**Calculated density of states near the Fermi level and work function for films with (100) faces**

The table lists 12 films with (100) faces with their density of states near the Fermi level and work function. All values were calculated with HSE06 in the unnamed plane-wave code. The structures were relaxed beforehand with r2SCAN.

| crystal | crystal structure | film | DOS within 0.2 eV of the Fermi level (states/eV per atom) | work function (eV) |
|---|---|---|---|---|
| BaPt4Si4(100) | I4/m | 8.4 Å | 0.29 | 4.1 |
| Ba2IrO4(100) | I4/mmm | 10.0 Å | 0.31 | 3.5 |
| La4InTe3(100) | I4/mmm | 12.8 Å | 0.32 | 3.1 |
| Sc2AlSi2(100) | P4/mbm | 16.4 Å | 0.33 | 3.6 |
| Sc5GeTe4(100) | I4/m | 18.2 Å | 0.38 | 3.1 |
| CaNiGe(100) | P4/nmm | 6.2 Å | 0.38 | 3.2 |
| Hf2TaSi2(100) | P4/mbm | 16.9 Å | 0.43 | 4.0 |
| Ti2In5(100) | P4/mbm | 14.9 Å | 0.60 | 3.9 |
| LaMg2Zn2(100) | I4/mmm | 8.6 Å | 0.62 | 3.3 |
| TiTa2Si2(100) | P4/mbm | 6.6 Å | 0.65 | 4.2 |
| Ta8Pt(100) | I4/mmm | 19.2 Å | 0.66 | 3.9 |
| V2In(100) | I4/mmm | 6.3 Å | 0.67 | 3.5 |

The mean work function is 4.0 eV for the 3 crystals that contain tantalum, and 3.5 eV for the rest. Knowing the density of states near the Fermi level of a crystal here does not help to guess its work function.